Table of band gap and ionisation energy for films that contain calcium

The band gap and ionisation energy of 9 films that contain calcium follow. They were calculated with Quantum ESPRESSO, using PBE.

| crystal | crystal structure | film | band gap (eV) | ionisation energy (eV) |
|---|---|---|---|---|
| SrCaCu2Sb2(11-20) | P-3m1 | 9.0 Å | 0.39 | 3.4 |
| Ca4AsPI2(010) | C2/m | 6.5 Å | 0.71 | 3.5 |
| CaMg2Bi2(11-20) | P-3m1 | 9.6 Å | 0.63 | 4.1 |
| Sr3Ca2O5(001) | – | 13 Å, Ca at the surface | 2.82 | 4.2 |
| CaAl2Ge2(11-20) | P-3m1 | 4.2 Å | 0.78 | 4.4 |
| CaZrSb2(11-20) | R-3m | 4.2 Å | 0.87 | 4.6 |
| SrCaBr4(11-20) | R-3m | 5.2 Å | 3.92 | 6.2 |
| Ca2PbF6(10-10) | P-3m1 | 7.0 Å | 4.69 | 7.0 |
| CaF2(111) | fluorite | 6.3 Å | 6.51 | 8.0 |

CaF2(111) has the highest ionisation energy in the table, 8.0 eV. SrCaCu2Sb2(11-20) has the lowest ionisation energy, 3.4 eV. In most cases a higher ionisation energy goes with a larger band gap. This is a tendency, not a law. Not every pair fits. For CaMg2Bi2(11-20) the ionisation energy is 4.1 eV and the band gap is 0.63 eV. For Ca4AsPI2(010) they are 3.5 eV and 0.71 eV. The band gap of CaMg2Bi2(11-20) is smaller, although its ionisation energy is higher.